Crystals that contain phosphorus: mean nearest-neighbour distance and formation energy

Calculations with PBE+D3(BJ) in VASP 6.6.1 supply the mean nearest-neighbour distance and formation energy of 15 crystals that contain phosphorus, which the following table sets side by side. The formula alone fixes the mean atomic mass, so this column is not a computed result.

```
crystal     structure  mean atomic mass (u)  mean nearest-neighbour distance (Å)  formation energy (eV/atom)
P2TeO8           Pnnm                    29                                1.582                     −1.5520
B7SbP8           Pmm2                    28                                1.887                      0.3123
Ga6PN5          P-6m2                    43                                1.936                      0.2236
Ag2PS4N            Cm                    49                                2.031                      0.1716
Al3In3P2N4       P3m1                    45                                2.125                     −0.4080
Ta2PIN2            Pc                    91                                2.256                     −0.5631
As4P3Cl3           Pc                    50                                2.313                     −0.1061
IrP4             Immm                    63                                2.339                      0.0456
Cu3SbP           Pmm2                    69                                2.373                      0.1086
As2P5Cl3           Cm                    41                                2.381                     −0.0954
GePbP2           P3m1                    85                                2.417                      0.1450
VInP2Br2           Pm                    65                                2.505                     −0.3005
Mg3SbP           Cmme                    45                                2.601                     −0.3449
ScTl2AsP2       P-6m2                    98                                2.617                      0.0243
Rb5PH2         P4/mmm                    58                                2.915                     −0.1183
```

This set of crystals reveals no clear connection between the mean nearest-neighbour distance and the formation energy. The formation energy ranges from −1.5520 eV/atom for P2TeO8 up to 0.3123 eV/atom for B7SbP8.